This table holds calculated values of the longitudinal speed of sound, bulk modulus and Debye temperature for 11 crystals of space group C2/m. The calculations were done in the chgnet package at the CHGNet 0.3.0 level.

\begin{tabular}{lrrr}
\hline
crystal & longitudinal speed of sound (km/s) & bulk modulus (GPa) & elastic Debye temperature (K) \\
\hline
Al2O3 & 8.7 & 165.04 & 719 \\
Sc2Si2O7 & 8.1 & 144.31 & 599 \\
Ti2NbVO8 & 7.7 & 185.23 & 552 \\
Y2Si2O7 & 7.2 & 135.37 & 506 \\
ZrTi2NbO8 & 7.2 & 168.66 & 514 \\
HfTi2NbO8 & 6.6 & 175.91 & 481 \\
Al3WMo2O12 & 6.5 & 155.73 & 514 \\
Sr4MnCuO6 & 5.3 & 90.94 & 375 \\
Na2CoSnO4 & 4.6 & 73.76 & 323 \\
CaFeBrO2 & 4.3 & 48.45 & 269 \\
Na2FeCoF6 & 3.8 & 41.04 & 224 \\
\hline
\end{tabular}

For the longitudinal speed of sound, the two extremes are Al2O3, at 8.7 km/s, and Na2FeCoF6, at 3.8 km/s. Crystals with a higher Debye temperature mostly have a higher longitudinal speed of sound as well, although this is a tendency rather than a strict rule. An exception appears with Al3WMo2O12 and Y2Si2O7. The longitudinal speed of sound of Al3WMo2O12 is lower (6.5 km/s, against 7.2 km/s for Y2Si2O7), even though Al3WMo2O12 has the higher Debye temperature (514 K, against 506 K).